For 13 crystals of space group C2/m, we calculated the maximum zone-centre phonon frequency without LO shift and transverse speed of sound with SevenNet-0+D3(BJ), using SevenNet. The results are collected in the following table. The column with the mean atomic mass needs no calculation, since the formula alone determines it.

| crystal | mean atomic mass (u) | max. phonon at Γ, no LO shift (cm⁻¹) | transverse speed of sound (km/s) |
|---|---|---|---|
| LuGaO3 | 59 | 702 | 2.668 |
| Zr2HfSiO8 | 43 | 785 | 3.781 |
| Sr2ScTaO6 | 50 | 810 | 2.739 |
| ScAlCu2O4 | 33 | 704 | 3.356 |
| ScAlIn2O6 | 40 | 677 | 3.683 |
| LiLa4GaO8 | 54 | 640 | 2.957 |
| AlInO3 | 38 | 760 | 3.397 |
| HfGeO4 | 53 | 905 | 2.255 |
| ScGaCu2O4 | 38 | 696 | 2.794 |
| ScInCu2O4 | 44 | 674 | 2.342 |
| La2ScAlO6 | 45 | 709 | 3.156 |
| Sc4AlN5 | 28 | 669 | 5.220 |
| ScAlO3 | 24 | 758 | 4.456 |

On the whole, a higher mean atomic mass tends to come with a lower transverse speed of sound. This does not hold for LiLa4GaO8 and ScInCu2O4. The mean atomic mass of LiLa4GaO8 is higher (54 u against 44 u), but its transverse speed of sound of 2.957 km/s is higher than the 2.342 km/s of ScInCu2O4.

The highest transverse speed of sound in the table belongs to Sc4AlN5, with 5.220 km/s, and the lowest to HfGeO4, with 2.255 km/s. Splitting the table helps here: the 6 crystals that contain aluminium have an average transverse speed of sound of 3.878 km/s, the other crystals one of 2.791 km/s.